# Exercise: lattice parameter a and Grüneisen parameter for a set of crystals with the rock-salt structure

Here 9 crystals with the rock-salt structure are set out with their lattice parameter a and Grüneisen parameter. None of these figures is measured: each was computed with PBEsol in VASP.

| crystal | a (Å) | Grüneisen parameter at 300 K |
|---|---|---|
| NiH | 3.670 | 2.2 |
| GaP | 5.092 | 2.4 |
| MgS | 5.178 | 1.6 |
| BaO | 5.533 | 1.9 |
| YP | 5.603 | 1.4 |
| CaS | 5.639 | 1.5 |
| SrS | 5.977 | 1.4 |
| BaS | 6.362 | 1.4 |
| LaBi | 6.554 | 1.5 |

Compare GaP and MgS. Their lattice parameters a are nearly equal (5.092 Å and 5.178 Å), whereas the Grüneisen parameter is 2.4 for the one and 1.6 for the other. The lattice parameter a and the Grüneisen parameter broadly move in opposite directions: the crystals with a larger lattice parameter a are, for the most part, those with a smaller Grüneisen parameter.

Compare LaBi with YP: LaBi has the larger lattice parameter a, 6.554 Å as against 5.603 Å, and yet its Grüneisen parameter (1.5) is larger than that of YP (1.4). Taking the 4 crystals that contain sulfur on their own, we find a mean Grüneisen parameter of 1.5. For the remainder the mean is 1.9.